Below are 10 films with (100) faces that contain oxygen with their ionisation energy, electron affinity and minimum direct gap. All values are calculated: revPBE, run in SIESTA. I relaxed all crystal structures with PBE before these calculations.

| crystal | crystal structure | film | ionisation energy (eV) | electron affinity (eV) | minimum direct gap (eV) |
|---|---|---|---|---|---|
| HfO2(100) | P4_2/nmc | 5.4 Å | 4.498 | 1.76 | 2.7 |
| SrZrTiPbO6(100) | I-4 | 5.7 Å | 4.586 | 1.31 | 3.3 |
| ZnSiO3(100) | C2/m | 10.0 Å | 6.234 | 4.54 | 1.7 |
| ZrHfO4(100) | I-4m2 | 8.0 Å | 6.474 | 2.58 | 4.3 |
| TaVO5(100) | Pmn2_1 | 3.8 Å | 6.564 | 4.38 | 2.2 |
| SiGeN2O(100) | P2_1 | 9.7 Å | 6.592 | 3.74 | 3.0 |
| ZrO2(100) | Pca2_1 | 10.6 Å | 6.691 | 2.94 | 3.8 |
| AlGaO3(100) | C2/m | 10.4 Å | 6.774 | 4.22 | 2.6 |
| NbAlO4(100) | C2/m | 17.5 Å | 7.424 | 4.28 | 3.2 |
| SiGeO4(100) | Cmmm | 9.2 Å | 7.590 | 5.34 | 2.2 |

Where the minimum direct gap is larger, the electron affinity is mostly smaller. Compare ZrHfO4(100) and SrZrTiPbO6(100). The minimum direct gap of ZrHfO4(100) is larger (4.3 eV against 3.3 eV), but its electron affinity, 2.58 eV, is larger than that of SrZrTiPbO6(100), 1.31 eV. Of all entries, SiGeO4(100) has the largest electron affinity (5.34 eV) and SrZrTiPbO6(100) the smallest (1.31 eV).